Results for crystals that contain tantalum: elastic constant C12, Poisson's ratio and elastic constant C13

Below are the elastic constant C12, Poisson's ratio and elastic constant C13 of 10 crystals that contain tantalum, all calculated with MACE-MPA-0 in MACE.

| crystal | C12 (GPa) | Poisson's ratio | C13 (GPa) |
|---|---|---|---|
| Ta4PBr (P4mm) | 52.69 | 0.26 | 31.39 |
| HfTaSi2 (R-3m) | 56.89 | 0.27 | 100.43 |
| Ba2TaFeO6 (P4/mmm) | 95.58 | 0.26 | 92.93 |
| Ta2Al3Ni (R-3m) | 115.60 | 0.25 | 106.66 |
| TaAlWC (R3m) | 117.48 | 0.36 | 115.79 |
| Ta3RuC2 (P6_3/mmc) | 169.17 | 0.29 | 171.44 |
| TaCo2Rh (P4/mmm) | 216.23 | 0.29 | 193.81 |
| Ta3V3N4 (P4mm) | 232.62 | 0.32 | 169.24 |
| Hf2Ta3N5 (R-3m) | 267.45 | 0.39 | 277.48 |
| TaWMoN3 (R3) | 333.30 | 0.31 | 268.27 |

Of all the crystals here, TaWMoN3 has the highest elastic constant C12 (333.30 GPa) and Ta4PBr the lowest (52.69 GPa). On the whole, the elastic constant C12 rises with the elastic constant C13 in this table. Against this, HfTaSi2 has a higher elastic constant C13 than Ba2TaFeO6 (100.43 GPa against 92.93 GPa), while its elastic constant C12 is lower: 56.89 GPa against 95.58 GPa. A mean elastic constant C12 of 277.79 GPa holds for the 3 crystals that contain nitrogen, compared with 117.66 GPa for the others.